# Computed electron affinity and minimum direct gap for a set of films with (110) faces

Each row of the table is one of 9 films with (110) faces, with its electron affinity and minimum direct gap as obtained from PBEsol calculations in GPAW. The calculations start from structures that were relaxed earlier with PBE.

\begin{tabular}{lrrrr}
\hline
crystal & crystal structure & film & electron affinity (eV) & minimum direct gap (eV) \\
\hline
Ga3SbP2(110) & – & 12 Å, Sb at the surface & 3.966 & 0.576 \\
SiO2(110) & C222\_1 & 4.4 Å & 2.919 & 5.424 \\
GaSb(110) & – & 11 Å, Sb at the surface & 4.153 & 0.630 \\
InAs(110) & zinc blende & 8.7 Å & 4.185 & 0.759 \\
SiC(110) & zinc blende & 13.9 Å, H-capped & 3.489 & 1.637 \\
GaN(110) & zinc blende & 8.0 Å & 4.366 & 1.567 \\
Si(110) & Ia-3 & 4.7 Å, H-capped & 3.012 & 2.085 \\
CaHF(110) & half-Heusler & 5.8 Å & 0.780 & 4.305 \\
LiCdAs(110) & half-Heusler & 6.7 Å & 3.821 & 0.530 \\
\hline
\end{tabular}

The electron affinity mostly runs against the minimum direct gap, so that a larger minimum direct gap tends to come with a smaller electron affinity. This does not hold for GaN(110) and LiCdAs(110). Although GaN(110) has the larger minimum direct gap of the two (1.567 eV against 0.530 eV), its electron affinity is larger, at 4.366 eV against 3.821 eV. Of the crystals in the table, GaN(110) has the largest electron affinity, at 4.366 eV, and CaHF(110) has the smallest, at 0.780 eV. Taken together, the 3 crystals in the table that contain gallium have a mean electron affinity of 4.162 eV. For the other crystals, the mean is 3.034 eV.